### Point defects in crystals that contain silicon: density of states near the Fermi level and distance to the site's neighbours

The table below lists the density of states near the Fermi level and distance to the site's neighbours of 15 point defects in crystals that contain silicon, calculated with r2SCAN in VASP.

```
crystal,crystal structure,defect,DOS within 0.4 eV of the Fermi level (states/eV per atom),mean distance to neighbours (Å)
Ti4AlSi3,I4/mmm,"As-doped, cell of 32 atoms",0.57,2.784
Ti2Ta2Si3Ge,Pm,"In-doped, cell of 32 atoms",0.56,2.810
Ti3TaSi4,Pmmm,6.25% Sn,0.55,2.887
Ti3PdSi4,Pm,6.25% Bi,0.51,2.854
Ti2Si3Ge,C222,16.7% Ga,0.42,2.713
HfTi7Si8,Pm,12.5% Al,0.40,2.642
Si3Sn2,R3m,16.7% P,0.29,2.499
Si7Sn5,Cm,14.3% As,0.24,2.694
SiSn,Cm,25% Ga,0.23,2.471
NiIrSi2,Pmn2_1,12.5% Cu,0.20,2.554
Si3GeSnC3,P3m1,"Al-doped, cell of 32 atoms",0.14,2.317
Si2GeC,Cmm2,25% As,0.13,2.353
Si3Ge3SnC,Pmm2,"In-doped, cell of 32 atoms",0.13,2.622
Si4C,I-4m2,2.5% Sb,0.08,2.471
Si8Ge7C,Amm2,7.14% As,0.07,2.405
```

As the distance to the site's neighbours becomes larger, the density of states near the Fermi level mostly becomes higher too, with some exceptions. In-doped Si3Ge3SnC and SiSn with 25% Ga go against this tendency. The distance to the site's neighbours is larger for In-doped Si3Ge3SnC (2.622 Å) than for SiSn with 25% Ga (2.471 Å), whereas the density of states near the Fermi level of In-doped Si3Ge3SnC, 0.13 states/eV per atom, is lower than that of SiSn with 25% Ga, 0.23 states/eV per atom.

Si4C with 2.5% Sb and Al-doped Si3GeSnC3 also go against the trend. The distance to the site's neighbours of Si4C with 2.5% Sb is larger than that of Al-doped Si3GeSnC3 (2.471 Å and 2.317 Å respectively), but the density of states near the Fermi level of Si4C with 2.5% Sb, at 0.08 states/eV per atom, is lower than the 0.14 states/eV per atom found for Al-doped Si3GeSnC3. The mean distance to the site's neighbours is 2.782 Å among the 6 crystals that contain titanium and 2.487 Å among the remainder.